# Results for crystals that contain molybdenum: density and volume per atom

The table below holds the density and volume per atom of 7 crystals that contain molybdenum, obtained from LDA calculations performed in Quantum ESPRESSO. The mean atomic mass requires no calculation, as the formula determines it. Volumes obtained with LDA tend to fall short of experimental values by a small margin, which raises the calculated densities accordingly.

| crystal | structure | mean atomic mass (u) | density (g/cm³) | volume per atom (Å³) |
|---|---|---|---|---|
| Cr3MoN2 | Imm2 | 46.7 | 7.855 | 9.9 |
| NiMo2B2 | Immm | 54.4 | 9.131 | 9.9 |
| MoSiGe | I4mm | 65.6 | 7.895 | 13.8 |
| Hf3MoN2 | Imm2 | 109.9 | 12.942 | 14.1 |
| Mo3Ge | Pm-3n | 90.1 | 10.328 | 14.5 |
| IrMo3 | Pm-3n | 120.0 | 13.465 | 14.8 |
| HfMoSi | P3m1 | 100.8 | 9.883 | 16.9 |

A higher mean atomic mass mostly goes with a higher density. Compared with NiMo2B2, MoSiGe has a higher mean atomic mass, 65.6 u against 54.4 u, and nevertheless a lower density, 7.895 g/cm³ against 9.131 g/cm³. The lower density of MoSiGe relative to NiMo2B2 arises from its larger volume per atom, 13.8 Å³ compared with 9.9 Å³. This outweighs its higher mean atomic mass.